Collected here are 6 crystals of space group Cmmm together with their density of states near the Fermi level, lattice parameter a and formation energy, as calculated in VASP with BLYP.

| crystal | DOS within 0.2 eV of the Fermi level (states/eV per atom) | a (Å) | formation energy (eV/atom) |
|---|---|---|---|
| HfW2N | 0.72 | 4.6395 | -0.3087 |
| HfMo2N | 0.84 | 4.5444 | -0.4259 |
| Zr3VC4 | 0.39 | 6.5649 | -0.7829 |
| Zr3NbC4 | 0.25 | 6.6559 | -0.9256 |
| Zr3TaC4 | 0.23 | 6.6510 | -0.9490 |
| HfTi2N | 0.47 | 4.6370 | -0.9721 |

The largest lattice parameter a belongs to Zr3NbC4 (6.6559 Å) and the smallest to HfMo2N (4.5444 Å). On the whole, the lattice parameter a is smaller where the density of states near the Fermi level is higher, although the rule is not strict. One exception is HfW2N, which has a higher density of states near the Fermi level than HfTi2N (0.72 states/eV per atom against 0.47 states/eV per atom) but a larger lattice parameter a (4.6395 Å against 4.6370 Å). A mean lattice parameter a of 6.6239 Å belongs to the 3 crystals that contain zirconium, and one of 4.6070 Å to all the others. The series Zr3VC4 6.5649 Å, Zr3NbC4 6.6559 Å, Zr3TaC4 6.6510 Å changes only one element, each time for the next one down the group, but the lattice parameter a goes up at some steps and down at others.